# Elastic constant C33, volume per atom and density in crystals that contain arsenic, calculated values

The table holds 6 crystals that contain arsenic. It lists their elastic constant C33, volume per atom and density. The unnamed code was used to compute these with r2SCAN+SOC.

```json
[
  {"crystal": "GaInBiAs", "structure": "R3m", "C33 (GPa)": 86.93, "volume per atom (Å³)": 30.283, "density (g/cm³)": 6.42},
  {"crystal": "GaInSbAs", "structure": "R3m", "C33 (GPa)": 110.45, "volume per atom (Å³)": 28.672, "density (g/cm³)": 5.52},
  {"crystal": "In4SbAsP2", "structure": "R3m", "C33 (GPa)": 109.74, "volume per atom (Å³)": 28.662, "density (g/cm³)": 5.20},
  {"crystal": "Ga7Sb3As4", "structure": "R3", "C33 (GPa)": 132.56, "volume per atom (Å³)": 25.191, "density (g/cm³)": 5.43},
  {"crystal": "Al4SbAsP2", "structure": "R3m", "C33 (GPa)": 154.40, "volume per atom (Å³)": 23.168, "density (g/cm³)": 3.28},
  {"crystal": "Ga4SbAsP2", "structure": "R3m", "C33 (GPa)": 153.28, "volume per atom (Å³)": 22.908, "density (g/cm³)": 4.87}
]
```

Of all crystals here, Al4SbAsP2 has the highest elastic constant C33. Its value is 154.40 GPa. The lowest elastic constant C33 is that of GaInBiAs, at 86.93 GPa. Crystals with a larger volume per atom mostly have a lower elastic constant C33. This is a tendency, not a strict rule. Compare GaInSbAs with In4SbAsP2. The volume per atom is larger for GaInSbAs, at 28.672 Å³ against 28.662 Å³. The elastic constant C33 of GaInSbAs, 110.45 GPa, is nevertheless higher than that of In4SbAsP2, 109.74 GPa. The mean elastic constant C33 is 102.37 GPa for the 3 crystals that contain indium. It is 146.75 GPa for the others.